Computed maximum gap near the Fermi level and substitution energy in point defects in crystals that contain oxygen

I ran LDA calculations in Quantum ESPRESSO 7.5 for 11 point defects in crystals that contain oxygen. The table gives the resulting maximum gap near the Fermi level and substitution energy for each of them.

| crystal | crystal structure | defect | max. gap near the Fermi level (eV) | substitution energy (eV) |
|---|---|---|---|---|
| Rb3TaO8 | I-42m | F-doped, cell of 24 atoms | 2.71 | -1.90 |
| BaTiO3 | Amm2 | Sr-doped, cell of 40 atoms | 2.01 | -0.21 |
| Ba3W2O9 | R-3c | Sr-doped, cell of 28 atoms | 3.41 | 0.26 |
| Zr3HfO8 | Pmm2 | F-doped, cell of 24 atoms | 3.94 | 1.55 |
| MgSiO3 | C2/m | F-doped, cell of 30 atoms | 3.68 | 2.95 |
| AlGa2InO6 | R3 | Cd-doped, cell of 40 atoms | 2.70 | 3.23 |
| RbLiO | P6_3/mmc | Hg-doped, cell of 24 atoms | 1.45 | 3.70 |
| HfSn3O8 | C2/m | S-doped, cell of 24 atoms | 1.99 | 4.14 |
| NbAlO4 | Cmmm | N-doped, cell of 24 atoms | 1.15 | 5.01 |
| SrO | rock salt | N-doped, cell of 32 atoms | 2.22 | 5.74 |
| Li2MnO3 | C2/m | Pt-doped, cell of 36 atoms | 0.74 | 6.47 |

The maximum gap near the Fermi level ranges from 0.74 eV for Pt-doped Li2MnO3 up to 3.94 eV for F-doped Zr3HfO8. In most cases, the crystals whose maximum gap near the Fermi level is larger are those whose substitution energy is lower. Among the exceptions I count F-doped Zr3HfO8 and F-doped Rb3TaO8. Here the crystal with the larger maximum gap near the Fermi level, F-doped Zr3HfO8 (3.94 eV against 2.71 eV), has the higher substitution energy (1.55 eV against -1.90 eV). F-doped MgSiO3 and Sr-doped BaTiO3 do not follow the tendency either: F-doped MgSiO3 has the larger maximum gap near the Fermi level (3.68 eV against 2.01 eV), yet its substitution energy is higher (2.95 eV against -0.21 eV). I find Sr-doped BaTiO3 and S-doped HfSn3O8 nearly matched in maximum gap near the Fermi level (2.01 eV, 1.99 eV), while their substitution energy values (-0.21 eV, 4.14 eV) are clearly different.

All defects here are neutral. Their energies refer to atoms exchanged with the pure elements.